Calculated ionisation energy, band gap and electron affinity of films with (110) faces

I calculated ionisation energy, band gap and electron affinity for 11 films with (110) faces with HSE06, using VASP. The results are collected in the table below. For the structures, I used those obtained earlier by relaxation with PBEsol.

| crystal | crystal structure | film | ionisation energy (eV) | band gap (eV) | electron affinity (eV) |
|---|---|---|---|---|---|
| BP(110) | zinc blende | 6.4 Å | 6.3 | 1.417 | 4.84 |
| Be5Sn5Sb6P4(110) | – | 11 Å, P at the surface | 5.1 | 0.485 | 4.60 |
| InN(110) | zinc blende | 7.1 Å | 5.9 | 1.378 | 4.53 |
| GeS2(110) | I-42d | 7.9 Å | 7.4 | 3.005 | 4.36 |
| AlP(110) | zinc blende | 11.6 Å | 6.2 | 1.934 | 4.30 |
| InAs(110) | – | 13 Å, As at the surface | 5.2 | 1.213 | 4.02 |
| YVO4(110) | I4_1/amd | 5.0 Å | 8.6 | 4.696 | 3.93 |
| GaCuSe2(110) | I-42d | 9.9 Å | 5.9 | 2.051 | 3.82 |
| BaTe(110) | rock salt | 4.9 Å | 4.9 | 3.107 | 1.79 |
| RbI(110) | CsCl type | 15.4 Å | 5.6 | 4.202 | 1.42 |
| CsI(110) | CsCl type | 6.4 Å | 5.7 | 4.412 | 1.27 |

On the whole, a larger band gap goes with a smaller electron affinity in this table. This does not hold for BP(110) and InAs(110). Although BP(110) has the larger band gap (1.417 eV against 1.213 eV), its electron affinity of 4.84 eV is larger than that of InAs(110), 4.02 eV. The mean band gap is 1.279 eV for the 3 crystals that contain phosphorus and 3.008 eV for those that do not.